We ran r2SCAN calculations in VASP 6.6.1 for 8 crystals that contain manganese. The table shows the resulting band gap on the k-point mesh and net spin moment per atom. Before the calculations, the structures were relaxed with PBE+U. Gaps under 0.1 eV are given as zero. The mean atomic mass was not computed. It is taken from each formula.

| crystal | structure | gap on the k-point mesh (eV) | net moment per atom (μB) | mean atomic mass (u) |
|---|---|---|---|---|
| Mn4Fe3PtO12 | P-1 | 0.5 | 0.10 | 38.7 |
| MnCr2As2O10 | Fddd | 0.0 | 0.60 | 31.3 |
| BaMnGa4O8 | Imm2 | 1.9 | 0.36 | 42.8 |
| Sr2MnCu2O5 | Cmmm | 0.7 | 0.00 | 43.7 |
| MnFe2Ag3O6 | P-3m1 | 0.0 | 0.00 | 48.9 |
| Ba3SrMn2O6 | Cc | 2.3 | 0.00 | 58.8 |
| MgMnPdO4 | Imma | 0.5 | 0.00 | 35.7 |
| Mn2S3O9 | P6_3/m | 0.5 | 0.57 | 25.0 |

In most cases, the crystal with the higher mean atomic mass has the smaller net spin moment per atom. Compare BaMnGa4O8 and MgMnPdO4. BaMnGa4O8 has a higher mean atomic mass (42.8 u, against 35.7 u for MgMnPdO4), but a larger net spin moment per atom (0.36 μB, against 0.00 μB).

These results say nothing about whether all the crystals can be made. Some exist only in calculations.